This table gives calculated density of states near the Fermi level, outward shift of the neighbours and maximum shift of a host atom for 12 point defects in crystals that contain niobium. The method is PBEsol, and the calculations were done in the unnamed plane-wave code.

```
crystal     crystal structure                                                      defect  DOS within 0.4 eV of the Fermi level (states/eV per atom)  mean outward shift of neighbours (Å)  max. shift of a host atom (Å)
Nb3P2C                    R32                           C-on-P antisite, cell of 24 atoms                                                       0.63                                 -0.14                          0.210
NbVC2                    R-3m                                Nb vacancy, cell of 27 atoms                                                       0.39                                 -0.01                          0.125
Ta3Nb3C2N4                 Cm                   N vacancy (site 3 of 4), cell of 35 atoms                                                       0.36                                  0.00                          0.048
Ti2NbAl9                 C2/m                         Nb-on-Ti antisite, cell of 36 atoms                                                       0.33                                  0.01                          0.018
ZrHf2NbN4                Cmmm   N vacancy (next to 4 Hf, 1 Nb and 1 Zr), cell of 31 atoms                                                       0.35                                  0.01                          0.053
TaNb7As2P6                 Cm                   P vacancy (site 1 of 6), cell of 31 atoms                                                       0.37                                  0.02                          0.050
Nb5C2N3                 P-6m2                   N vacancy (site 2 of 2), cell of 39 atoms                                                       0.43                                  0.02                          0.024
NbO                     Pm-3m                                Nb vacancy, cell of 23 atoms                                                       0.38                                  0.03                          0.067
HfTaNb2C4                P4mm                         Hf-on-Ta antisite, cell of 32 atoms                                                       0.30                                  0.03                          0.042
TaNbAsP                  Imm2                         As-on-Ta antisite, cell of 36 atoms                                                       0.33                                  0.04                          0.165
NbFeF6                  Fm-3m                                Fe vacancy, cell of 31 atoms                                                       0.43                                  0.11                          0.106
Ta5NbC3                    Cm  Nb-on-C antisite (next to 1 Nb and 5 Ta), cell of 36 atoms                                                       0.44                                  0.30                          0.675
```

At one end of the outward shift of the neighbours column stands the Nb-on-C antisite in Ta5NbC3 with 0.30 Å. At the other end stands the C-on-P antisite in Nb3P2C with -0.14 Å. The outward shift of the neighbours and the maximum shift of a host atom show no clear relation in this table.